The table below lists the transverse speed of sound and elastic constant C12 of 15 crystals that contain potassium. All values were calculated with SevenNet-0 in SevenNet 0.13.0.

| crystal | transverse speed of sound (km/s) | C12 (GPa) |
|---|---|---|
| K2ZnS2O6 (R-3m) | 2.68 | 52 |
| K2Al2SO3 (R-3m) | 3.37 | 57 |
| KInRh (half-Heusler) | 1.83 | 22 |
| KLaO2 (P6_3/mmc) | 2.62 | 66 |
| KLaZr2O6 (P4/mmm) | 3.87 | 79 |
| KLaHf2O6 (P4/mmm) | 3.43 | 79 |
| K2TiWO6 (P4/mmm) | 4.39 | 81 |
| KGeI2Br (P4/mmm) | 1.59 | 6 |
| KBa4Sb3O (I4/mcm) | 1.39 | 9 |
| KPdF3 (cubic perovskite) | 2.03 | 45 |
| KYF4 (R-3m) | 2.78 | 45 |
| KBiTe2 (R-3m) | 1.42 | 16 |
| KBa4Bi3O (I4/mcm) | 1.45 | 17 |
| K2NbVO6 (P4/mmm) | 4.85 | 81 |
| K2CaH4 (I4/mmm) | 3.03 | 9 |

Of all the crystals in the table, K2NbVO6 had the highest transverse speed of sound (4.85 km/s), and KBa4Sb3O had the lowest transverse speed of sound (1.39 km/s). When the crystals were compared, those with a higher transverse speed of sound mostly also had a higher elastic constant C12. An exception to this was K2CaH4: its transverse speed of sound (3.03 km/s) was higher than that of KPdF3 (2.03 km/s), but its elastic constant C12 (9 GPa) was lower than that of KPdF3 (45 GPa). Splitting the table into the 9 crystals that contain oxygen and the rest gave a mean transverse speed of sound of 3.12 km/s for the first group and 2.11 km/s for the second.